Calculated formation energies for crystals of space group R3c

Below are formation energies for 15 crystals of space group R3c. The values come from PET-MAD-S 1.6 calculations run in UPET. The formula alone gives the mean atomic mass. It is not an output of the calculations.

<table>
<tr><th>crystal</th><th>mean atomic mass (u)</th><th>formation energy (eV/atom)</th></tr>
<tr><td>CaHgCl3</td><td>69.40</td><td>-1.7230</td></tr>
<tr><td>CaHgF3</td><td>59.53</td><td>-2.8241</td></tr>
<tr><td>LiVS3</td><td>30.81</td><td>-0.9351</td></tr>
<tr><td>CaHgH3</td><td>48.74</td><td>-0.0882</td></tr>
<tr><td>SrHgBr3</td><td>105.58</td><td>-1.5806</td></tr>
<tr><td>LiNbS3</td><td>39.21</td><td>-1.1298</td></tr>
<tr><td>LiAgCl3</td><td>44.23</td><td>-1.1203</td></tr>
<tr><td>SrHgF3</td><td>69.04</td><td>-2.7951</td></tr>
<tr><td>CsPbF3</td><td>79.42</td><td>-2.7298</td></tr>
<tr><td>AlInS3</td><td>47.60</td><td>-0.9739</td></tr>
<tr><td>LiTaS3</td><td>56.81</td><td>-1.1626</td></tr>
<tr><td>GaInC3N6</td><td>27.69</td><td>-0.1073</td></tr>
<tr><td>Cu3AsS3</td><td>51.68</td><td>-0.2374</td></tr>
<tr><td>GaInS3</td><td>56.14</td><td>-0.6940</td></tr>
<tr><td>HgPbF3</td><td>92.96</td><td>-1.8604</td></tr>
</table>

Of all entries, CaHgH3 shows the highest formation energy (-0.0882 eV/atom) and CaHgF3 the lowest (-2.8241 eV/atom). Sorting by formation energy brings out an inverse trend. A higher formation energy generally means a lower mean atomic mass. Against the trend, SrHgBr3 has a higher formation energy than CaHgF3, -1.5806 eV/atom against -2.8241 eV/atom, and a mean atomic mass that is higher, 105.58 u against 59.53 u. Of the crystals listed, 4 contain fluorine. For them the formation energy averages -2.5524 eV/atom. The remaining crystals average -0.8866 eV/atom.